Table of distance to the site's neighbours and change in volume per atom for boron-doped crystals

The table below lists the distance to the site's neighbours and change in volume per atom of 9 boron-doped crystals, all calculated with LDA in the unnamed code.

| crystal | crystal structure | defect | mean distance to neighbours (Å) | change in volume (%) |
|---|---|---|---|---|
| Si7Ge3 | Cm | B-doped, cell of 30 atoms | 2.0457 | -3.17 |
| Si4Ge3C | Cm | B-doped, cell of 32 atoms | 2.0660 | 0.68 |
| Ti4VCrC4 | C2/m | B-doped, cell of 30 atoms | 2.0930 | 0.65 |
| TaCr3CN3 | P3m1 | B-doped, cell of 32 atoms | 2.1570 | 0.59 |
| WMoN2 | P3m1 | B-doped, cell of 32 atoms | 2.1635 | 0.65 |
| HfTa2C3 | Immm | B-doped, −1.5% biaxial strain in the (001) plane, cell of 30 atoms | 2.2377 | 0.29 |
| Nb2CN | P-6m2 | B-doped, cell of 48 atoms | 2.2407 | 0.46 |
| Hf4CN2 | I4/mmm | B-doped, cell of 35 atoms | 2.2961 | 1.13 |
| Al5Ag | P2/m | B-doped, cell of 36 atoms | 2.7849 | -0.71 |

In this table, the change in volume per atom and the distance to the site's neighbours show no clear relation to each other. In this set, B-doped Hf4CN2 stands at the top in change in volume per atom, with 1.13 %, and B-doped Si7Ge3 at the bottom, with -3.17 %.